# Computed density, formation energy and mean nearest-neighbour distance of crystals of space group Pmm2

For 10 crystals of space group Pmm2, the density, formation energy and mean nearest-neighbour distance given below were calculated with PBEsol using GPAW 26.7.0.

| crystal | density (g/cm³) | formation energy (eV/atom) | mean nearest-neighbour distance (Å) |
|---|---|---|---|
| BaCaCu2Si2 | 4.5 | -0.30 | 2.63 |
| ZnCdSeS | 5.1 | -0.66 | 2.42 |
| HfTi3Si8 | 5.2 | -0.66 | 2.51 |
| Ti2CN | 5.3 | -1.44 | 2.12 |
| Sc2AlInN4 | 5.5 | -1.21 | 2.17 |
| Zr3TiO8 | 5.8 | -3.37 | 2.00 |
| Ge7Pb | 6.0 | 0.09 | 2.50 |
| Co2Ni2AsP3 | 6.8 | -0.47 | 2.29 |
| CuAg5Sn2 | 10.0 | -0.02 | 2.87 |
| SrHf7 | 12.0 | 0.25 | 3.08 |

The largest mean nearest-neighbour distance belongs to SrHf7, at 3.08 Å. The smallest belongs to Zr3TiO8, at 2.00 Å. Comparing any two crystals, the one with the higher formation energy usually has the larger mean nearest-neighbour distance too. The tendency does not hold for Ge7Pb and BaCaCu2Si2. Although Ge7Pb has the higher formation energy, 0.09 eV/atom compared with -0.30 eV/atom, its mean nearest-neighbour distance of 2.50 Å is smaller than the 2.63 Å of BaCaCu2Si2.